This table gives calculated outward shift of the neighbours and gap between filled and empty levels for 12 point defects in crystals that contain oxygen. All values come from PBEsol calculations that we run in VASP.

| crystal | crystal structure | defect | mean outward shift of neighbours (Å) | gap between filled and empty levels (eV) |
|---|---|---|---|---|
| Zr3TiO8 | Immm | Ti-on-Zr antisite (site 1 of 2), cell of 36 atoms | −0.089 | 2.50 |
| MgZnCdO3 | Imm2 | Cd vacancy, cell of 29 atoms | 0.102 | 0.00 |
| Y2Si2O7 | C2/m | O vacancy (site 1 of 3), cell of 32 atoms | −0.044 | 3.07 |
| GaInO3 | R32 | Ga vacancy, cell of 39 atoms | 0.183 | 0.00 |
| HfSi2GeO8 | I-4 | O vacancy (2-fold site), cell of 23 atoms | −0.313 | 0.95 |
| LaGaO3 | R-3c | Ga-on-La antisite, cell of 30 atoms | −0.443 | 2.17 |
| SnSiO4 | Cmmm | Sn-on-Si antisite, +0.8% biaxial strain in the (001) plane, cell of 24 atoms | 0.183 | 2.13 |
| LaYNb2O8 | C2 | Nb vacancy (site 1 of 2), cell of 23 atoms | −0.511 | 0.52 |
| AlInCu2O4 | P-3m1 | Al-on-In antisite, cell of 32 atoms | −0.194 | 0.89 |
| Cu7AgO4 | C2/m | Cu vacancy (site 4 of 4), cell of 35 atoms | −0.113 | 0.00 |
| AlInO3 | C2/m | In-on-Al antisite, cell of 30 atoms | 0.224 | 2.26 |
| CaZrTa2O8 | C2 | O vacancy (site 2 of 4), cell of 23 atoms | 0.002 | 0.96 |

At 0.224 Å, the outward shift of the neighbours of the In-on-Al antisite in AlInO3 is the largest outward shift of the neighbours in the table. The smallest outward shift of the neighbours belongs to the Nb vacancy in LaYNb2O8, with −0.511 Å. The gap between filled and empty levels does not follow the outward shift of the neighbours in any clear way here.